For 10 crystals with the fluorite structure, the density, mean nearest-neighbour distance and band gap were calculated with revPBE, using SIESTA, and are given below. No calculation was needed for the mean atomic mass, which followed from the formula.

```
crystal  mean atomic mass (u)  density (g/cm³)  mean nearest-neighbour distance (Å)  band gap (eV)
IrSn2                   143.2            10.56                                 2.80           0.00
MoSi2                    50.7             4.96                                 2.55           0.00
RuSi2                    52.4             5.56                                 2.48           0.00
CaF2                     26.0             2.97                                 2.42           7.17
NiSi2                    38.3             4.65                                 2.37           0.00
CoSi2                    38.4             4.88                                 2.33           0.00
HfO2                     70.2            10.43                                 2.22           3.81
MgF2                     20.8             3.17                                 2.20           6.11
TiO2                     26.6             4.61                                 2.11           1.13
SiO2                     20.0             4.05                                 2.00           1.41
```

The mean nearest-neighbour distance tended to follow the mean atomic mass. Crystals whose mean atomic mass was higher generally showed a larger mean nearest-neighbour distance. The tendency did not hold for HfO2 and CaF2. HfO2 had a mean atomic mass of 70.2 u and a mean nearest-neighbour distance of 2.22 Å, while CaF2 had 26.0 u and 2.42 Å, so the higher mean atomic mass came with the smaller mean nearest-neighbour distance.